Using the chgnet package with CHGNet 0.3.0, the lattice parameter a and density were calculated for 11 crystals of space group P4/mmm that contain selenium, and the table below presents them side by side. The mean atomic mass requires no calculation of the crystal at all, since it follows from the formula.

| crystal | mean atomic mass (u) | a (Å) | density (g/cm³) |
|---|---|---|---|
| MgZnSe2 | 61.9 | 3.84 | 5.1 |
| Hf2SeSF4 | 68.0 | 4.20 | 5.1 |
| BaCaSeO | 68.1 | 4.04 | 4.5 |
| Cd6TeSe2S3 | 88.0 | 4.01 | 6.0 |
| HfVSe4 | 90.9 | 4.50 | 7.0 |
| ZrHfSe4 | 97.6 | 4.65 | 6.9 |
| HfMoSe4 | 98.4 | 4.59 | 7.2 |
| Cd2TeSe | 107.8 | 4.26 | 6.7 |
| Ba2TeSe | 120.3 | 4.88 | 4.9 |
| Pb2SeS | 131.4 | 4.33 | 7.6 |
| Pb2TeSe | 155.2 | 4.55 | 7.9 |

A general trend links the two properties, in that a larger lattice parameter a usually comes with a higher mean atomic mass. A counterexample is provided by ZrHfSe4, whose lattice parameter a of 4.65 Å is larger than the 4.33 Å of Pb2SeS, while its mean atomic mass (97.6 u) is nevertheless lower than the 131.4 u of Pb2SeS. The same reversal appears when Hf2SeSF4 is compared with Cd6TeSe2S3. The lattice parameter a of Hf2SeSF4, 4.20 Å, is larger than that of Cd6TeSe2S3, 4.01 Å, whereas the mean atomic mass of Hf2SeSF4 is lower, at 68.0 u against 88.0 u. HfMoSe4 and Pb2TeSe have nearly the same lattice parameter a, 4.59 Å and 4.55 Å, yet their mean atomic mass differs clearly, at 98.4 u and 155.2 u respectively. Ba2TeSe stands out with a lattice parameter a of 4.88 Å, the largest in the table, while the lattice parameter a of MgZnSe2, at 3.84 Å, is the smallest.